Calculated with WC in SIESTA: minimum direct gaps of 12 crystals that contain nitrogen. All crystals were relaxed with PBEsol first. The formula alone gives the mean atomic mass. It is not an output of the calculations.

\begin{tabular}{lrr}
\hline
crystal & minimum direct gap (eV) & mean atomic mass (u) \\
\hline
CdGe2SnN4 (Cm) & 0.60 & 54 \\
YSc2InN4 (P2/m) & 0.68 & 44 \\
Sc4AlN5 (I4/m) & 1.07 & 28 \\
Y2GaN3 (P3m1) & 1.43 & 48 \\
YScInN3 (Imm2) & 1.45 & 48 \\
GaN (zinc blende) & 1.81 & 42 \\
ScAlN2 (R-3m) & 2.50 & 25 \\
Cs2PNO6 (Pm) & 2.99 & 41 \\
GaAl3N4 (Pm) & 3.58 & 26 \\
AlB4N5 (R3m) & 3.78 & 14 \\
Si2CN4 (Aea2) & 4.23 & 18 \\
Si3N4 (P31c) & 4.56 & 20 \\
\hline
\end{tabular}

Sorting by minimum direct gap brings out an inverse trend. A larger minimum direct gap generally means a lower mean atomic mass. Against the trend, YScInN3 has a larger minimum direct gap than Sc4AlN5, 1.45 eV against 1.07 eV, and a mean atomic mass that is higher, 48 u against 28 u.